The table lists the formation energy, lattice parameter c and lattice parameter b of 6 crystals of space group P1 that contain phosphorus, calculated with LDA in SIESTA.

```
crystal,formation energy (eV/atom),c (Å),b (Å)
Ga4In4As3P5,-0.27,8.0979,8.0724
Ga6As3PN2,-0.44,6.3641,6.3301
Ga6AsP3N2,-0.47,6.2744,6.2461
Nb4AsP3,-1.02,6.6793,6.6757
Ta3Nb3P4N2,-1.04,7.0568,5.9305
Ta3Nb3P2N4,-1.23,6.7705,5.7509
```

The formation energy is highest for Ga4In4As3P5, at −0.27 eV/atom, and lowest for Ta3Nb3P2N4, at −1.23 eV/atom. Across the table, a higher formation energy and a larger lattice parameter b generally occur together.

Exceptions exist. One is Ga6As3PN2, whose formation energy of −0.44 eV/atom is higher than the −1.02 eV/atom of Nb4AsP3, while its lattice parameter b of 6.3301 Å is smaller than the 6.6757 Å of Nb4AsP3. The mean formation energy is −1.10 eV/atom among the 3 crystals that contain niobium and −0.39 eV/atom among the rest.

The calculations say nothing about whether every one of these crystals can be made. Some are purely hypothetical.